## Lattice parameter a, maximum zone-centre phonon frequency without LO shift and formation energy for crystals of space group I-4m2 that contain oxygen

Below you will find 6 crystals of space group I-4m2 that contain oxygen. Their lattice parameter a, maximum zone-centre phonon frequency without LO shift and formation energy were computed with PBE+D3(BJ) in VASP. Unlike the other columns, the mean atomic mass is taken from the formula and not from the calculations.

| crystal | a (Å) | max. phonon at Γ, no LO shift (cm⁻¹) | formation energy (eV/atom) | mean atomic mass (u) |
|---|---|---|---|---|
| Si2CO2 | 2.9441 | 954.8 | −1.6019 | 20.04 |
| Ge2CO2 | 3.1308 | 774.6 | −0.7080 | 37.85 |
| Ti2CO2 | 3.2742 | 723.0 | −1.7754 | 27.95 |
| Ti2SiO2 | 3.0648 | 659.8 | −1.5462 | 31.16 |
| Sn2CO2 | 3.5078 | 630.3 | −0.4814 | 56.29 |
| Pb2CO2 | 3.6903 | 535.2 | 0.2226 | 91.68 |

Crystals with a larger lattice parameter a tend to have a lower maximum zone-centre phonon frequency without LO shift, though not in every case. An example that breaks the pattern: Ge2CO2 (lattice parameter a 3.1308 Å, maximum zone-centre phonon frequency without LO shift 774.6 cm⁻¹) and Ti2SiO2 (lattice parameter a 3.0648 Å, maximum zone-centre phonon frequency without LO shift 659.8 cm⁻¹). Although the lattice parameter a of Ge2CO2 is larger, its maximum zone-centre phonon frequency without LO shift is higher. Replacing one element by the next heavier member of its group raises the lattice parameter a at each step: Si2CO2 2.9441 Å, Ge2CO2 3.1308 Å, Sn2CO2 3.5078 Å, Pb2CO2 3.6903 Å. Among these crystals, Pb2CO2 has the largest lattice parameter a (3.6903 Å) and Si2CO2 the smallest (2.9441 Å).